# Crystals of four elements: density, minimum direct gap and volume per atom

The density, minimum direct gap and volume per atom given here for 12 crystals of four elements are computed values. They come from PBEsol calculations carried out with VASP.

| crystal | density (g/cm³) | minimum direct gap (eV) | volume per atom (Å³) |
|---|---|---|---|
| K2SrCdSb2 (Pmc2_1) | 4.404 | 0.3 | 32.8 |
| Al3Ga2SbAs4 (I-4m2) | 4.429 | 0.8 | 24.1 |
| Al3BAs2P2 (Pmm2) | 3.278 | 0.6 | 19.2 |
| Cu3PSe2S2 (C2) | 5.019 | 0.5 | 18.4 |
| Ba2YTaO6 (P4/mmm) | 7.109 | 2.4 | 15.0 |
| ScInCd3O6 (R3m) | 6.098 | 0.5 | 14.7 |
| Y3GeN3O2 (Fmm2) | 6.178 | 2.4 | 12.3 |
| ZnCd3Sn2O8 (Pm) | 7.419 | 0.6 | 12.3 |
| ScAgSn2O6 (I-42m) | 6.684 | 1.6 | 12.1 |
| NaTi2BiO6 (I-42m) | 6.223 | 2.2 | 11.3 |
| SrZrAl2O6 (Imm2) | 5.309 | 3.5 | 10.3 |
| LuYAl2O6 (Fm-3m) | 7.021 | 2.9 | 9.8 |

Crystals with a larger volume per atom tend to have a smaller minimum direct gap. The trend is not strict. An example against the trend is Al3Ga2SbAs4. Its volume per atom of 24.1 Å³ exceeds the 14.7 Å³ of ScInCd3O6. Its minimum direct gap of 0.8 eV is nonetheless larger than that of ScInCd3O6, which is 0.5 eV. Splitting the table helps here. The 8 crystals that contain oxygen average 2.0 eV in minimum direct gap, and the rest average 0.6 eV. The calculations do not establish that each crystal can be made. Some of the crystals exist only on paper.